## Crystals of three elements, minimum direct gaps

Calculated with HSE06 in Quantum ESPRESSO, the minimum direct gaps of 11 crystals of three elements are listed here. Relaxation of the structures was done earlier, with PBEsol. Mean atomic mass needs no calculation and is derived from the formula.

```
crystal,minimum direct gap (eV),mean atomic mass (u)
Mg2RuH6 (Fm-3m),4.42,17
KHS (Pmc2_1),4.11,24
ScNbO4 (P-4m2),3.58,34
CaMgCl4 (P4/mmm),4.58,34
SrTiN2 (P4/nmm),1.86,41
ScAgO2 (P6_3/mmc),4.21,46
VCu3S4 (P-43m),2.43,46
BaTiO3 (P4mm),3.71,47
AgNbO3 (C2/m),3.08,50
CsCdF3 (cubic perovskite),6.52,60
Hf2SN2 (P-3m1),2.80,83
```

CsCdF3 has the largest minimum direct gap in the table, 6.52 eV. The smallest belongs to SrTiN2, with 1.86 eV. Minimum direct gap and mean atomic mass show no clear relation in this table.